# A table of computed distance to the site's neighbours, change in volume per atom, density of states near the Fermi level and substitution energy for gallium-doped crystals that contain platinum

This table gives computed distance to the site's neighbours, change in volume per atom, density of states near the Fermi level and substitution energy for 6 gallium-doped crystals that contain platinum. The calculations used PBEsol as implemented in the unnamed code.

| crystal | crystal structure | defect | mean distance to neighbours (Å) | change in volume (%) | DOS within 0.4 eV of the Fermi level (states/eV per atom) | substitution energy (eV) |
|---|---|---|---|---|---|---|
| Al2NiPt | I4/mmm | Ga-doped, cell of 32 atoms | 2.7882 | 0.5 | 0.35 | 2.4 |
| AlPt3 | Cu3Au type | Ga-doped, cell of 32 atoms | 2.7534 | 0.2 | 0.59 | 1.0 |
| PdPt3Si2Ge2 | Pm | Ga-doped, cell of 32 atoms | 2.6609 | 0.2 | 0.25 | -0.2 |
| In2Pt | antifluorite | Ga-doped, cell of 24 atoms | 2.6661 | -1.1 | 0.41 | 0.1 |
| NaPt3B | P6/mmm | Ga-doped, cell of 30 atoms | 2.3870 | 0.2 | 0.26 | 0.2 |
| Pt2Si3 | P6_3/mmc | Ga-doped, cell of 40 atoms | 2.6720 | 0.3 | 0.29 | -0.5 |

Crystals with a larger distance to the site's neighbours tend to have a higher density of states near the Fermi level. The trend is not strict. The trend does not hold for Ga-doped Al2NiPt and Ga-doped AlPt3. Ga-doped Al2NiPt has a distance to the site's neighbours of 2.7882 Å, which is larger than the 2.7534 Å of Ga-doped AlPt3. Its density of states near the Fermi level of 0.35 states/eV per atom is still lower than the 0.59 states/eV per atom of Ga-doped AlPt3.

A similar distance to the site's neighbours does not imply a similar density of states near the Fermi level here. Ga-doped PdPt3Si2Ge2 and Ga-doped In2Pt have distances to the site's neighbours of 2.6609 Å and 2.6661 Å but densities of states near the Fermi level of 0.25 states/eV per atom and 0.41 states/eV per atom. The density of states near the Fermi level reaches its maximum of 0.59 states/eV per atom for Ga-doped AlPt3. Its minimum, 0.25 states/eV per atom, belongs to Ga-doped PdPt3Si2Ge2. The defects are neutral. Their energies refer to atoms exchanged with the pure elements.